**Beryllium-doped crystals: calculated change in volume per atom and distance to the site's neighbours**

The table below lists the change in volume per atom and distance to the site's neighbours of 10 beryllium-doped crystals, which I calculated with PET-OMAD-S in UPET 0.3.1.

```
crystal    crystal structure                      defect  change in volume (%)  mean distance to neighbours (Å)
GaAs             zinc blende  Be-doped, cell of 32 atoms                 -1.78                             2.27
Ru                       hcp  Be-doped, cell of 36 atoms                 -0.65                             2.65
Pt                       fcc  Be-doped, cell of 36 atoms                 -0.91                             2.70
Ge                   diamond  Be-doped, cell of 32 atoms                 -2.07                             2.23
Al3SbAs2                Imm2  Be-doped, cell of 30 atoms                 -1.75                             2.33
Al7As5P2                 R3m  Be-doped, cell of 42 atoms                 -1.12                             2.26
AlBAs2                  P3m1  Be-doped, cell of 36 atoms                 -2.21                             2.21
Al4BSbAs4                 Cm  Be-doped, cell of 30 atoms                 -2.10                             2.36
LiZrAlPd               F-43m  Be-doped, cell of 32 atoms                 -0.47                             2.67
MgGeAs2                I-42d  Be-doped, cell of 40 atoms                 -2.12                             2.32
```

Distance to the site's neighbours and change in volume per atom broadly move together. Most crystals with a larger distance to the site's neighbours also have a larger change in volume per atom. Not every crystal fits. Compared with Be-doped Al7As5P2, Be-doped Al4BSbAs4 has a larger distance to the site's neighbours (2.36 Å versus 2.26 Å) but a smaller change in volume per atom (-2.10 % versus -1.12 %). Be-doped MgGeAs2 and Be-doped Ge do not follow the tendency either. With 2.32 Å against 2.23 Å, Be-doped MgGeAs2 has the larger distance to the site's neighbours, but its change in volume per atom is smaller, at -2.12 % compared with -2.07 % for Be-doped Ge.